**Crystals that contain zirconium: formation energy, volume per atom, density and density of states near the Fermi level**

The table below lists the formation energy, volume per atom, density and density of states near the Fermi level of 13 crystals that contain zirconium, calculated with LDA in VASP 6.6.1.

\begin{tabular}{lrrrrr}
\hline
crystal & structure & formation energy (eV/atom) & volume per atom (Å³) & density (g/cm³) & DOS within 0.2 eV of the Fermi level (states/eV per atom) \\
\hline
ZrV4N5 & I4/mmm & -1.4759 & 9.124 & 6.64 & 0.653 \\
ZrNb4N5 & I4/mmm & -1.5829 & 10.619 & 8.33 & 0.397 \\
ZrHfTaN3 & P3m1 & -1.9172 & 10.993 & 12.40 & 0.333 \\
ZrHf2CN2 & Imm2 & -1.8519 & 11.600 & 11.65 & 0.261 \\
Zr3InN4 & Pm-3m & -1.5237 & 11.932 & 7.73 & 0.299 \\
ZrRuPb2O6 & Pmm2 & -2.0306 & 12.970 & 9.00 & 0.429 \\
Sr2ZrNbO6 & P4/mmm & -3.4513 & 13.398 & 5.64 & 0.211 \\
ZrTi2N & Cmmm & -1.2265 & 14.356 & 5.81 & 0.451 \\
ZrW3Si5 & Cm & -0.2975 & 14.605 & 9.89 & 0.398 \\
ZrTiSi2 & Cmmm & -0.6013 & 15.552 & 5.21 & 0.522 \\
ZrHfTa2Si4 & Pm & -0.7118 & 15.694 & 9.84 & 0.397 \\
Zr3HfAl2C2 & P3m1 & -0.7177 & 16.544 & 6.65 & 0.334 \\
ZrVSnC & P3m1 & 0.8888 & 18.419 & 6.15 & 1.149 \\
\hline
\end{tabular}

The volume per atom ranges from 9.124 Å³ for ZrV4N5 to 18.419 Å³ for ZrVSnC. On the whole, the formation energy follows the volume per atom: where the volume per atom is larger, the formation energy is usually higher too. This does not hold for Sr2ZrNbO6 and ZrV4N5. Although the volume per atom of Sr2ZrNbO6 is larger (13.398 Å³ compared with 9.124 Å³), its formation energy is lower (−3.4513 eV/atom compared with −1.4759 eV/atom). The 6 crystals that contain nitrogen have a mean volume per atom of 11.437 Å³, against 15.312 Å³ for the others.